**Density, volume per atom and formation energy across crystals that contain palladium, calculated values**

For 11 crystals that contain palladium I calculated the density, volume per atom and formation energy with rev-vdW-DF2 in CP2K. The results are in the table that follows.

| crystal | structure | density (g/cm³) | volume per atom (Å³) | formation energy (eV/atom) |
|---|---|---|---|---|
| Cs2PdI2Br4 | I4/mmm | 4.888 | 35.696 | -1.2977 |
| K2PdBr4 | P4/mmm | 3.584 | 33.370 | -1.3891 |
| Cs2Pd2PtSe4 | Fmmm | 6.260 | 29.170 | -0.7015 |
| Sr2AlPd2 | Fdd2 | 5.597 | 24.629 | -0.6833 |
| Rb2Pd3S4 | Fddd | 4.639 | 24.598 | -0.8133 |
| Cd3Pd2 | P-3m1 | 9.088 | 20.101 | -0.2701 |
| PdPtS4 | P2_1/c | 6.023 | 19.746 | -0.3747 |
| ZrHfPdSi | Pm | 9.165 | 18.309 | -0.7089 |
| Ti4PdPt3Ge4 | P-43m | 9.127 | 17.794 | -0.7807 |
| PdMoGe | P4/nmm | 9.357 | 16.267 | -0.0598 |
| PdPt3Si3Ge | Pm | 11.212 | 15.709 | -0.5452 |

Of all entries, Cs2PdI2Br4 shows the largest volume per atom (35.696 Å³), while PdPt3Si3Ge shows the smallest volume per atom (15.709 Å³). I see a tendency for the density to run against the volume per atom: where the volume per atom is larger, the density is mostly lower. An example against the trend: Cs2Pd2PtSe4 has a larger volume per atom than Rb2Pd3S4, 29.170 Å³ compared with 24.598 Å³, and still a higher density, 6.260 g/cm³ compared with 4.639 g/cm³. The mean atomic mass of Cs2Pd2PtSe4 is 109.96 u, while that of Rb2Pd3S4 is 68.72 u. This is why Cs2Pd2PtSe4 is denser than Rb2Pd3S4 despite its larger volume per atom. Taking only the 3 crystals that contain germanium, I get a mean volume per atom of 16.590 Å³, compared with 25.702 Å³ for all other entries. These results say nothing about whether each crystal can be made. Some of the listed ones exist only on paper.